Computed values for crystals of space group Pm-3m: densities of states near the Fermi level

For 10 crystals of space group Pm-3m we have calculated the densities of states near the Fermi level with LDA (VWN), using FLEUR, and the results are collected in the following table. The structures used here are not relaxed with the present method but had been relaxed earlier with r2SCAN. The mean atomic mass in the table is not a result of the calculations. It follows directly from the formula.

| crystal | mean atomic mass (u) | DOS within 0.2 eV of the Fermi level (states/eV per atom) |
|---|---|---|
| Sn | 118.71 | 0.59 |
| Hf4BC3 | 95.10 | 0.27 |
| ZrNb3N4 | 53.25 | 0.48 |
| Sb | 121.76 | 0.52 |
| Hf4CN3 | 96.00 | 0.27 |
| Mg3CuO4 | 25.06 | 0.17 |
| ZrTi3N4 | 36.36 | 0.44 |
| ZrHf3N4 | 85.34 | 0.31 |
| Bi | 208.98 | 0.56 |
| Sc3ZrN4 | 35.27 | 0.15 |

On the whole, the mean atomic mass is higher where the density of states near the Fermi level is higher. This is a tendency, not a strict law. One departure from the rule is found in ZrNb3N4, whose density of states near the Fermi level of 0.48 states/eV per atom is higher than the 0.27 states/eV per atom of Hf4CN3, while its mean atomic mass of 53.25 u is lower than the 96.00 u of Hf4CN3. The highest density of states near the Fermi level in the table belongs to Sn (0.59 states/eV per atom), the lowest to Sc3ZrN4 (0.15 states/eV per atom).